Below are the Drude plasma energy, Debye temperature and mean nearest-neighbour distance of 9 crystals with the fcc structure, all calculated with AM05 using VASP.

```
crystal	Drude plasma energy (eV)	elastic Debye temperature (K)	mean nearest-neighbour distance (Å)
Al	12.379	489	2.833
Rh	10.274	523	2.667
Ag	9.216	238	2.866
Au	8.964	150	2.881
Pt	8.950	244	2.762
Pd	7.504	289	2.736
Ni	7.319	517	2.446
Ti	6.007	371	2.869
Ca	4.205	221	3.880
```

Crystals with a larger mean nearest-neighbour distance mostly have a lower Debye temperature. Al does not follow this: its mean nearest-neighbour distance is larger than that of Pd (2.833 Å against 2.736 Å), yet its Debye temperature is higher (489 K against 289 K). Comparing Ti with Pt gives another exception, since for Ti a larger mean nearest-neighbour distance (2.869 Å against 2.762 Å) comes together with a Debye temperature that is higher (371 K against 244 K).